Take 8 crystals that contain aluminium. Their band gaps, as listed below, were obtained from WC calculations in Quantum ESPRESSO. The structures were relaxed beforehand. That was done with r2SCAN. The mean atomic mass is not a calculated result. It follows directly from the formula. One thing to remember: band gaps from WC are usually smaller than measured ones.

<table>
<tr><th>crystal</th><th>structure</th><th>band gap (eV)</th><th>mean atomic mass (u)</th></tr>
<tr><td>AlWMo2</td><td>P2/m</td><td>0.0</td><td>100.7</td></tr>
<tr><td>TiMnAlPt</td><td>F-43m</td><td>0.2</td><td>81.2</td></tr>
<tr><td>TiAlNi2</td><td>Heusler</td><td>0.0</td><td>48.1</td></tr>
<tr><td>Mn2Al</td><td>I4/mmm</td><td>0.0</td><td>45.6</td></tr>
<tr><td>AlCu</td><td>C2/m</td><td>0.0</td><td>45.3</td></tr>
<tr><td>Sc5Al3N8</td><td>P-6m2</td><td>1.2</td><td>26.1</td></tr>
<tr><td>Sc5Al3N8</td><td>R-3m</td><td>0.4</td><td>26.1</td></tr>
<tr><td>AlN</td><td>wurtzite</td><td>4.1</td><td>20.5</td></tr>
</table>

Now split the table. 3 crystals contain nitrogen. Their mean band gap is 1.9 eV. The others average 0.0 eV. Now compare the band gap with the mean atomic mass. Crystals whose band gap is larger mostly have a lower mean atomic mass. This is a tendency, not a strict rule. Not every pair follows this. For TiMnAlPt, the band gap is 0.2 eV, above the 0.0 eV of AlCu. But the mean atomic mass of TiMnAlPt is 81.2 u, which is higher than the 45.3 u of AlCu.